**Density, mean nearest-neighbour distance and Fermi velocity of crystals that contain silicon**

For 9 crystals that contain silicon we have calculated the density, mean nearest-neighbour distance and Fermi velocity with LDA, and the runs were done in CP2K. The results are tabulated below.

| crystal | density (g/cm³) | mean nearest-neighbour distance (Å) | mean Fermi velocity (×10⁵ m/s) |
|---|---|---|---|
| ZrSiGe2 (P3m1) | 4.55 | 2.4496 | 2.1 |
| MgSiAs2 (P3m1) | 3.58 | 2.3686 | 3.0 |
| Ti2SiGe (P-6m2) | 4.95 | 2.5446 | 3.1 |
| Si2GeC (P-4m2) | 4.02 | 2.0462 | 5.0 |
| CaSi2 (CdI2 type) | 2.62 | 2.5680 | 6.6 |
| SiSnPbC (R3m) | 8.10 | 2.2034 | 9.1 |
| Si2Sn (P6/mmm) | 5.02 | 2.6140 | 10.8 |
| InSi (I-4m2) | 5.85 | 2.7441 | 10.9 |
| Si2Sn (antifluorite) | 4.40 | 2.7774 | 11.3 |

- For mean nearest-neighbour distance, the extremes are Si2Sn (antifluorite) at 2.7774 Å and Si2GeC at 2.0462 Å, the former being the largest and the latter the smallest in the set.
- There is a general tendency in the table for a higher Fermi velocity to go with a larger mean nearest-neighbour distance, although it does not hold for every pair.
- Si2GeC goes against this: its Fermi velocity is higher than that of ZrSiGe2 (5.0 ×10⁵ m/s against 2.1 ×10⁵ m/s), yet its mean nearest-neighbour distance is smaller (2.0462 Å against 2.4496 Å).
- The same happens with SiSnPbC and Ti2SiGe. With 9.1 ×10⁵ m/s for SiSnPbC against 3.1 ×10⁵ m/s for Ti2SiGe, SiSnPbC has the higher Fermi velocity, and still its mean nearest-neighbour distance (2.2034 Å) is smaller than that of Ti2SiGe (2.5446 Å).

As is usual with LDA, volumes are likely slightly underestimated and densities slightly overestimated.